The table lists elastic constant C13, elastic constant C12, elastic constant C44 and minimum optical phonon frequency for 10 crystals of space group I-4m2. I calculated all values with SevenNet-l3i5 in SevenNet.

\begin{tabular}{lrrrr}
\hline
crystal & C13 (GPa) & C12 (GPa) & C44 (GPa) & min. optical phonon at Γ (cm⁻¹) \\
\hline
Al5In2Sb7 & 33.77 & 26 & 18.4 & 26.62 \\
BaCoNiAs2 & 49.39 & 33 & 20.9 & 32.21 \\
Si2Ge3Sn & 50.47 & 45 & 30.4 & 67.62 \\
LaSiGe & 57.02 & 53 & 15.3 & 56.07 \\
TiTaO4 & 109.36 & 377 & 33.0 & 97.77 \\
ScTaO4 & 124.28 & 100 & 31.3 & 108.51 \\
NiPtGe & 127.36 & 159 & 43.1 & 92.59 \\
Ta2Mo2CN & 149.15 & 118 & 64.3 & 97.22 \\
ZrHf2TaN4 & 169.89 & 176 & 68.5 & 80.04 \\
CoNi2Ru3Si3 & 255.80 & 291 & 20.8 & 34.22 \\
\hline
\end{tabular}

Of all entries, CoNi2Ru3Si3 has the highest elastic constant C13 (255.80 GPa) and Al5In2Sb7 the lowest (33.77 GPa). A higher elastic constant C13 tends to go with a higher elastic constant C12, though not in every case. Ta2Mo2CN and TiTaO4 go against this. Ta2Mo2CN has the higher elastic constant C13 (149.15 GPa against 109.36 GPa), yet its elastic constant C12 is lower: 118 GPa against 377 GPa.